## Computed minimum optical phonon frequency, density and elastic constant C12 for a set of crystals of space group P-43m

The following table contains calculated minimum optical phonon frequency, density and elastic constant C12 for 11 crystals of space group P-43m. All calculations used PBEsol and were run in VASP 6.6.1.

| crystal | min. optical phonon at Γ (cm⁻¹) | density (g/cm³) | C12 (GPa) |
|---|---|---|---|
| Na3AsS4 | −27 | 1.42 | 3 |
| Ca4GeBr4 | 46 | 2.96 | 20 |
| LiGaF4 | 127 | 3.36 | 44 |
| Sr4GeBr4 | 39 | 3.45 | 19 |
| GaB3P4 | 176 | 3.48 | 79 |
| Mg4HfN4 | 201 | 4.73 | 84 |
| ZnCd3S4 | 54 | 4.73 | 58 |
| SiGe7 | 74 | 4.90 | 47 |
| Zn3PbTe4 | 28 | 5.89 | 36 |
| Ga4AsN3 | 128 | 5.95 | 105 |
| Cd3HgSe4 | 28 | 6.23 | 46 |

As a rule, though not in every case, the elastic constant C12 is higher for crystals whose minimum optical phonon frequency is higher. A comparison of Ca4GeBr4 and Cd3HgSe4 runs against this tendency. Ca4GeBr4 has the higher minimum optical phonon frequency of the two (46 cm⁻¹ against 28 cm⁻¹), while its elastic constant C12 (20 GPa) is lower than that of Cd3HgSe4 (46 GPa). The same departure from the trend is seen for LiGaF4 and ZnCd3S4: the minimum optical phonon frequency is higher for LiGaF4 (127 cm⁻¹) than for ZnCd3S4 (54 cm⁻¹), but the elastic constant C12 of LiGaF4 (44 GPa) is lower than that of ZnCd3S4 (58 GPa). Ga4AsN3 shows the highest elastic constant C12 of all entries, 105 GPa. At the other end of the range lies Na3AsS4, with 3 GPa.

Imaginary phonon frequencies are listed here as negative numbers. Their presence shows that the structure is not stable in the form considered.